**Crystals of space group P4/mmm: mean nearest-neighbour distance, density, formation energy and density of states near the Fermi level**

The 18 crystals of space group P4/mmm in this table are compared by mean nearest-neighbour distance, density, formation energy and density of states near the Fermi level. The calculations used PBE and were run in VASP 6.6.1.

| crystal | mean nearest-neighbour distance (Å) | density (g/cm³) | formation energy (eV/atom) | DOS within 0.2 eV of the Fermi level (states/eV per atom) |
|---|---|---|---|---|
| Cd2SbI | 3.092 | 6.5 | -0.1379 | 0.33 |
| FeRe2SnC | 2.185 | 13.7 | 0.3311 | 0.89 |
| MnSn | 2.940 | 7.7 | 0.2493 | 0.75 |
| LaSn2Pb | 3.444 | 8.4 | -0.5276 | 0.65 |
| CuPbSe2 | 2.820 | 7.5 | -0.0852 | 0.63 |
| ZnSnSe2 | 3.010 | 6.5 | -0.0258 | 0.48 |
| RbRu2BiO6 | 2.125 | 7.8 | -1.0584 | 0.49 |
| Li2Mg3As2Se | 2.682 | 3.5 | -0.7097 | 0.20 |
| YSn2Pb | 3.371 | 8.1 | -0.3802 | 0.52 |
| InCu6Sn | 2.728 | 8.8 | 0.0408 | 0.30 |
| Co3Pt2W5 | 2.642 | 17.5 | -0.0514 | 0.67 |
| Nb2CuPt | 2.707 | 11.4 | -0.1430 | 1.10 |
| HfV3N4 | 2.039 | 8.3 | -1.1208 | 0.85 |
| BaZr3O6 | 2.226 | 5.8 | -2.7300 | 0.56 |
| Ca2CuBiO4 | 2.263 | 5.8 | -1.5609 | 0.20 |
| Sc2TiAlO6 | 1.980 | 4.1 | -2.7847 | 0.34 |
| FePtIr6 | 2.697 | 20.3 | 0.0237 | 1.23 |
| Sr2MnOsO6 | 2.125 | 7.0 | -1.9949 | 0.44 |

With some exceptions, the crystals with higher densities are also those with higher densities of states near the Fermi level. Compare InCu6Sn (density 8.8 g/cm³, density of states near the Fermi level 0.30 states/eV per atom) with BaZr3O6 (density 5.8 g/cm³, density of states near the Fermi level 0.56 states/eV per atom). The density is higher for InCu6Sn, but the density of states near the Fermi level is lower, contrary to the tendency.